Maximum atomic spin moment and density of states near the Fermi level of films that contain iron

The table covers 9 films that contain iron. Each row gives maximum atomic spin moment and density of states near the Fermi level as calculated with r2SCAN, using VASP. Before these calculations, PBE serves to relax the crystal structures.

```
crystal        crystal structure                     film  max. spin moment of an atom (μB)  DOS within 0.2 eV of the Fermi level (states/eV per atom)
Fe3Ni2(110)               I4/mmm                    7.1 Å                             3.166                                                      0.986
AlFe2W(110)              Heusler                    6.2 Å                             1.783                                                      0.956
FeNi2Pt(110)                Pmmm                    4.2 Å                             3.297                                                      0.780
Fe2Ni2Pt(001)                  –  13 Å, Pt at the surface                             3.139                                                      0.704
Fe2SiGe(100)                P2_1                   13.7 Å                             2.535                                                      0.659
AlFe(110)              CsCl type                    8.2 Å                             2.621                                                      0.647
FeGe(001)                  P2_13                    7.0 Å                             2.590                                                      0.631
CaFe2SbP(101)                  –   7 Å, Sb at the surface                             2.667                                                      0.609
Fe4B3(001)                  C2/c                   11.2 Å                             2.764                                                      0.465
```

Fe3Ni2(110) has the highest density of states near the Fermi level in the table, 0.986 states/eV per atom, and Fe4B3(001) the lowest, 0.465 states/eV per atom. I see no clear relation between the density of states near the Fermi level and the maximum atomic spin moment in this table.